Listed here are 7 crystals of space group P-1 with their formation energy and band gap. All values were calculated with r2SCAN+rVV10 in VASP.

| crystal | formation energy (eV/atom) | band gap (eV) |
|---|---|---|
| NiSb2F12 | -2.4819 | 3.186 |
| GePb5O8 | -1.3807 | 2.627 |
| At2H2SeC6S2 | 0.2619 | 0.000 |
| Sn5PbO8 | -1.4849 | 1.465 |
| SiPb5O8 | -1.5751 | 2.565 |
| MoTe4Br | -0.3340 | 0.957 |
| SnPb5O8 | -1.3728 | 2.828 |

Where the formation energy is higher, the band gap is in most cases smaller. Compared with Sn5PbO8, SnPb5O8 has the higher formation energy (-1.3728 eV/atom against -1.4849 eV/atom), but its band gap, 2.828 eV, is larger than the 1.465 eV of Sn5PbO8.